### Poisson's ratio and minimum optical phonon frequency of selected crystals of space group R-3m that contain antimony

For 12 crystals of space group R-3m that contain antimony we give the Poisson's ratio and minimum optical phonon frequency. All values were computed with PET-MAD-S 1.6 using UPET.

```
crystal	Poisson's ratio	min. optical phonon at Γ (cm⁻¹)
LiAg4Sb2	0.41	28
Zn6Sb3As	0.37	-40
ScGaSb2	0.32	92
K4CdSb2	0.32	25
GaInSb2	0.31	60
CaGa2Sb2	0.27	59
MgSn2Sb2	0.27	57
SrZrSb2	0.26	100
LiSbS2	0.25	-45
LiSbSe2	0.24	-27
Sb	0.24	119
LiSbTe2	0.23	15
```

The minimum optical phonon frequency and the Poisson's ratio appear unrelated for these crystals. The extremes of minimum optical phonon frequency are Sb with 119 cm⁻¹ and LiSbS2 with -45 cm⁻¹. Where a phonon frequency is listed as negative, the frequency is in fact imaginary. It follows that the structure cannot be stable in this form.